**Computed minimum direct gaps for a set of crystals of space group Cmmm that contain oxygen**

The minimum direct gaps given below for 12 crystals of space group Cmmm that contain oxygen were obtained from SCAN calculations performed with VASP 6.6.1. The crystal structures had previously been relaxed with r2SCAN. Unlike the other columns, the mean atomic mass is obtained from the formula alone and not from the calculations.

| crystal | minimum direct gap (eV) | mean atomic mass (u) |
|---|---|---|
| WTeO6 | 1.548 | 51 |
| Sr2Cl2O | 4.199 | 52 |
| ZrHfO4 | 4.106 | 56 |
| Hf3GeO8 | 1.826 | 61 |
| ZrHf3O8 | 3.942 | 63 |
| Ta2O5 | 3.215 | 63 |
| Hf3SnO8 | 2.644 | 65 |
| HfTi2Pb3O9 | 2.524 | 69 |
| Sr2Br2O | 4.032 | 70 |
| Zr2HfPb3O9 | 2.735 | 75 |
| HfSn2Pb3O9 | 3.044 | 79 |
| Sr2I2O | 3.319 | 89 |

We find no consistent trend linking the mean atomic mass to the minimum direct gap among the entries listed. In the series Sr2Cl2O 4.199 eV, Sr2Br2O 4.032 eV, Sr2I2O 3.319 eV, only one element is replaced by the next heavier member of its group, and the minimum direct gap diminishes with every substitution. Across the table, the minimum direct gap is largest for Sr2Cl2O (4.199 eV) and smallest for WTeO6 (1.548 eV). Taking the 3 entries that contain strontium separately, we obtain a mean minimum direct gap of 3.850 eV, against 2.843 eV for the rest of the table. Calculations of this kind do not show whether all of these crystals can be made, and some of them exist only on paper.